### Defect formation energy, outward shift of the neighbours and maximum shift of a host atom for a set of oxygen vacancies in crystals that contain oxygen

Consider 7 oxygen vacancies in crystals that contain oxygen. For each of them, defect formation energy, outward shift of the neighbours and maximum shift of a host atom were calculated with PBE, using VASP 6.6.1, and the results are collected in the table.

<table>
<tr><th>crystal</th><th>crystal structure</th><th>defect</th><th>defect formation energy (eV)</th><th>mean outward shift of neighbours (Å)</th><th>max. shift of a host atom (Å)</th></tr>
<tr><td>Ti3NbO8</td><td>P2/m</td><td>O vacancy (site 1 of 4), cell of 23 atoms</td><td>5.2</td><td>0.28</td><td>0.44</td></tr>
<tr><td>Ba2ScTaO6</td><td>P4/mmm</td><td>O vacancy (next to 2 Sc), cell of 29 atoms</td><td>5.4</td><td>0.10</td><td>0.16</td></tr>
<tr><td>SrBe3O4</td><td>P-62c</td><td>O vacancy (5-fold site), cell of 47 atoms</td><td>6.7</td><td>0.02</td><td>0.05</td></tr>
<tr><td>LaYAl2O6</td><td>R32</td><td>O vacancy (6-fold site), cell of 39 atoms</td><td>6.1</td><td>0.00</td><td>0.26</td></tr>
<tr><td>MgZnO2</td><td>Cmmm</td><td>O vacancy (site 2 of 2), cell of 31 atoms</td><td>4.5</td><td>−0.07</td><td>0.27</td></tr>
<tr><td>AlGaO3</td><td>C2/m</td><td>O vacancy (next to 2 Al and 1 Ga), cell of 29 atoms</td><td>5.9</td><td>−0.12</td><td>0.15</td></tr>
<tr><td>SiO2</td><td>P6_322</td><td>O vacancy (site 2 of 2), cell of 35 atoms</td><td>1.0</td><td>−0.36</td><td>0.36</td></tr>
</table>

At the top of the range stands the O vacancy in Ti3NbO8, with a maximum shift of a host atom of 0.44 Å. At the bottom stands the O vacancy in SrBe3O4, with 0.05 Å. Next, set defect formation energy against maximum shift of a host atom. On the whole, the crystals with a higher defect formation energy are those with a smaller maximum shift of a host atom. The O vacancy in Ti3NbO8 runs against this trend. Its defect formation energy is higher than that of the O vacancy in MgZnO2 (5.2 eV against 4.5 eV), yet its maximum shift of a host atom is larger (0.44 Å against 0.27 Å). We treat the defects as neutral and take their energies for exchange of atoms with the pure elements.